**Table of band gap and elastic constant C11: crystals that contain iodine**

Below are 8 crystals that contain iodine. Their band gap and elastic constant C11 come from PBE calculations run in GPAW 26.7.0.

```
crystal	structure	band gap (eV)	C11 (GPa)
Mg2CdPI2Cl	P4/mmm	0.00	80.0
LiGaAsI	R3m	0.71	71.9
Ag3SI	R3	0.50	61.5
TlI	CsCl type	1.77	31.9
Mg4PI5	P-62m	1.21	28.8
Cs2IBr	P4/mmm	3.66	23.8
K2MgI4	I4/mmm	2.49	22.9
Cs2HfI6	Fm-3m	2.21	10.4
```

Sorting by band gap roughly sorts by elastic constant C11 as well, but in the opposite direction. This does not hold for Cs2IBr against Cs2HfI6. With 3.66 eV its band gap is larger than the 2.21 eV of Cs2HfI6, but its elastic constant C11 is higher: 23.8 GPa compared with 10.4 GPa.